We collect here the Young's modulus, elastic constant C11 and volume per atom of 12 crystals of two elements. MEAM calculations in LAMMPS provide every value.

| crystal | Young's modulus (GPa) | C11 (GPa) | volume per atom (Å³) |
|---|---|---|---|
| Co4Pd (I4/mmm) | 271.82 | 370.02 | 11.85 |
| Co3Ni (Cu3Au type) | 255.53 | 308.12 | 11.00 |
| CoNi3 (I4/mmm) | 241.20 | 272.42 | 10.99 |
| Co7Ni2 (P-31m) | 231.26 | 336.63 | 11.03 |
| Co2Ni (I4/mmm) | 230.07 | 333.42 | 11.01 |
| Ni2Pd (P-3m1) | 191.71 | 308.54 | 12.48 |
| CoCu (P-3m1) | 174.51 | 285.41 | 11.48 |
| Co3Cu4 (R-3m) | 170.88 | 289.67 | 11.63 |
| Fe7Ni2 (P-31m) | 138.76 | 268.36 | 11.67 |
| FePd (P3m1) | 128.91 | 276.72 | 13.51 |
| CoCu2 (fluorite) | 127.58 | 162.23 | 13.98 |
| LiMg7 (Im-3m) | 45.23 | 43.79 | 22.46 |

On the whole, the Young's modulus grows with the elastic constant C11: where the elastic constant C11 is higher, the Young's modulus is mostly higher too. Ni2Pd and CoNi3 run against this trend: Ni2Pd has the higher elastic constant C11 (308.54 GPa against 272.42 GPa), yet its Young's modulus is lower, 191.71 GPa against 241.20 GPa. The elastic constant C11 ranges from 43.79 GPa for LiMg7 to 370.02 GPa for Co4Pd.